Crystals of space group P-3m1: calculated density and volume per atom

Calculations with SevenNet-0 in SevenNet 0.13.0 provided the density and volume per atom of 11 crystals of space group P-3m1, which are listed in the table below. The mean atomic mass requires no calculation, since it is determined by the formula alone.

```
crystal     density (g/cm³)  volume per atom (Å³)  mean atomic mass (u)
In6Au2Sn              8.190                 27.07                 133.5
TaNb2N3              10.087                 11.22                  68.1
In3Pt2               11.672                 20.90                 146.9
HfMnIn2Si2            7.787                 18.45                  86.5
Na2PtC2               4.675                 18.83                  53.0
Ba3ZrTi2O9            5.944                 13.84                  49.5
Cu3Pt2               12.428                 15.52                 116.2
Gd2SO2                7.226                 17.40                  75.7
Eu2O3                 7.783                 15.02                  70.4
GaCu6Sn               8.727                 13.55                  71.2
MgZn2O3               5.617                 10.00                  33.8
```

- Of all entries, In6Au2Sn shows the largest volume per atom and MgZn2O3 the smallest, with values of 27.07 Å³ and 10.00 Å³.
- A crystal with a larger volume per atom usually also has a higher mean atomic mass, with some exceptions.
- The trend does not hold for Na2PtC2 and Cu3Pt2. Although the volume per atom of Na2PtC2 is larger, at 18.83 Å³ compared with 15.52 Å³, its mean atomic mass is lower: 53.0 u against 116.2 u.
- Another counterexample is given by Ba3ZrTi2O9 and TaNb2N3. With 13.84 Å³, the volume per atom of Ba3ZrTi2O9 is larger than the 11.22 Å³ of TaNb2N3, whereas the mean atomic mass of Ba3ZrTi2O9, 49.5 u, is lower than that of TaNb2N3, 68.1 u.
- Of the crystals in the table, 3 contain indium. Their mean volume per atom is 22.14 Å³, against 14.42 Å³ for the others.